### Calculated mean nearest-neighbour distance, elastic constant C33 and bulk modulus of crystals of space group P4/mmm that contain nitrogen

Each of the 10 crystals of space group P4/mmm that contain nitrogen in the table was calculated with PET-MAD-S 1.6 in UPET, and the columns give the resulting mean nearest-neighbour distance, elastic constant C33 and bulk modulus. Some of these crystals exist only on paper, and calculations of this kind do not establish whether all of them can be made.

```
crystal	mean nearest-neighbour distance (Å)	C33 (GPa)	bulk modulus (GPa)
Sr6GeSN2	2.7362	98.11	49
Al2PN	2.2889	320.39	162
YAlN2	2.2883	356.15	175
HfNbN2	2.2378	527.48	241
HfWCN	2.2053	506.53	268
TaNbN2	2.2028	588.73	269
TaVCN	2.1442	614.44	289
Sc2AlN3	2.1161	405.50	207
Ga5InN6	2.0709	339.37	233
RbN3	1.6580	70.07	20
```

The highest elastic constant C33 in the table belongs to TaVCN (614.44 GPa), the lowest to RbN3 (70.07 GPa). Crystals with a higher elastic constant C33 mostly have a higher bulk modulus as well, though not without exception. Against this tendency, YAlN2 combines a higher elastic constant C33 than Ga5InN6 (356.15 GPa against 339.37 GPa) with a bulk modulus that is lower (175 GPa against 233 GPa).